How crystals that contain tungsten compare in formation energy and effective hole mass

Calculations with PBEsol in VASP supply the formation energy and effective hole mass of 15 crystals that contain tungsten, which the following table sets side by side.

```
crystal       structure  formation energy (eV/atom)  hole mass (mₑ)
Hf2WMoO10            Cm                     -2.6471             2.0
WSO6             P42_12                     -1.2347             0.7
BaW2S6             C2/m                     -0.8652             0.6
WPb2O5             C2/m                     -1.7408             2.0
MgZnW2N4           Imm2                     -0.7615             0.5
Li2WSnO6             R3                     -2.1059             2.4
WMoS6              P2_1                     -0.3557             1.0
Cs2NbW2SbO12       C2/m                     -2.2719             1.7
HfW2SnO10            Pm                     -2.2514             2.1
GaInCu2W4O16         C2                     -1.8839             1.7
Sc3Al3WO12           R3                     -3.0724             5.9
WSe3O12             R-3                     -0.7840             2.2
Li12WMoN8         P-4m2                     -0.8449             1.4
CaMgW2S8            I-4                     -0.7015             1.0
Na2WO4           spinel                     -2.1731             4.5
```

Sc3Al3WO12 has the largest effective hole mass in the table, 5.9 mₑ, while MgZnW2N4 has the smallest, 0.5 mₑ. Sort the crystals by formation energy, and their effective hole masses mostly run the other way.

Compare WSe3O12 with Cs2NbW2SbO12. The formation energy is higher for WSe3O12, -0.7840 eV/atom against -2.2719 eV/atom, and still the effective hole mass of WSe3O12 is larger: 2.2 mₑ against 1.7 mₑ. A further counterexample comes from Li2WSnO6 and Hf2WMoO10. Li2WSnO6 carries the higher formation energy (-2.1059 eV/atom against -2.6471 eV/atom), and still its effective hole mass comes out larger, at 2.4 mₑ compared with 2.0 mₑ for Hf2WMoO10. On average, the effective hole mass comes to 2.5 mₑ for the 10 crystals that contain oxygen and to 0.9 mₑ for the rest.